**Calculated ionisation energy and minimum direct gap of films with (11-20) faces**

Calculated values of the ionisation energy and minimum direct gap are given below for 7 films with (11-20) faces. They were obtained with optB88-vdW, using SIESTA. All calculations were performed on structures that had been relaxed with PBE beforehand.

```
crystal,crystal structure,film,ionisation energy (eV),minimum direct gap (eV)
GaInAs2(11-20),P3m1,8.4 Å,5.20,1.131
ZnSiN2(11-20),R3m,9.2 Å,5.61,1.239
LiGaSe2(11-20),R3m,6.1 Å,5.85,1.445
AlCuO2(11-20),P6_3/mmc,4.3 Å,5.05,1.450
Ga2SbAs(11-20),R3m,4.2 Å,5.07,1.577
LiScS2(11-20),R-3m,7.4 Å,5.55,1.973
Cd2TeSe(11-20),R3m,4.5 Å,5.66,2.066
```

The values of the minimum direct gap extend from 1.131 eV, obtained for GaInAs2(11-20), up to 2.066 eV, obtained for Cd2TeSe(11-20). For these crystals, knowledge of the minimum direct gap gives no clear indication of the ionisation energy.